We calculated the maximum shift of a host atom, outward shift of the neighbours and density of states near the Fermi level for 7 point defects in crystals that contain silver, using PBE in Quantum ESPRESSO, and collected the results in the table that follows.

```
crystal,crystal structure,defect,max. shift of a host atom (Å),mean outward shift of neighbours (Å),DOS within 0.4 eV of the Fermi level (states/eV per atom)
Al2AgPd,Heusler,"Al vacancy, cell of 31 atoms",0.16,-0.033,0.254
Sr2AgAuP2,P-6m2,"Ag vacancy, cell of 23 atoms",0.13,-0.025,0.136
KAgMo2C2,P-6m2,"Mo vacancy, cell of 23 atoms",0.20,0.185,0.582
In2Ag,I4/mcm,"In vacancy, cell of 23 atoms",0.16,0.039,0.425
Ag,fcc,"Ag vacancy, cell of 26 atoms",0.03,-0.032,0.270
CaAg,Cmcm,"Ca vacancy, cell of 23 atoms",0.11,0.029,0.531
AlAgRhRu,F-43m,"Al-on-Ru antisite, cell of 32 atoms",0.15,0.031,0.970
```

Of all the crystals here, the outward shift of the neighbours is largest for the Mo vacancy in KAgMo2C2 (0.185 Å) and smallest for the Al vacancy in Al2AgPd (-0.033 Å). The density of states near the Fermi level and the outward shift of the neighbours go the same way on the whole, in that the higher the one, the larger the other, as a rule rather than without fail. Compare the Al vacancy in Al2AgPd with the Ag vacancy in Sr2AgAuP2. The density of states near the Fermi level is higher for the Al vacancy in Al2AgPd (0.254 states/eV per atom against 0.136 states/eV per atom), but the outward shift of the neighbours of the Al vacancy in Al2AgPd is smaller (-0.033 Å against -0.025 Å).